Collected below are the volume per atom and maximum atomic spin moment of 11 crystals that contain fluorine, obtained from PBE+U calculations carried out with VASP.

| crystal | volume per atom (Å³) | max. spin moment of an atom (μB) |
|---|---|---|
| Na3Fe2F7 (I4/mmm) | 14.13 | 3.76 |
| Sr4Mg3FeF16 (Cm) | 14.15 | 3.78 |
| Ca2Mn7F18 (P-1) | 14.19 | 4.68 |
| BaNaCo2F7 (Imma) | 14.70 | 2.79 |
| K2NaCo2F7 (Fmmm) | 14.78 | 2.76 |
| MnHgF5 (P2_1/c) | 15.39 | 3.84 |
| KMgCrF6 (Imma) | 15.42 | 2.91 |
| V2MnAg6F18 (P-1) | 15.85 | 3.06 |
| RbFeCuF6 (C2/c) | 16.15 | 4.39 |
| Rb2CoF5 (C2/m) | 17.32 | 3.23 |
| Mn3AsO4F3 (R3) | 19.39 | 4.62 |

The volume per atom ranges from 14.13 Å³ for Na3Fe2F7 to 19.39 Å³ for Mn3AsO4F3. No clear relation between volume per atom and maximum atomic spin moment emerges from this table.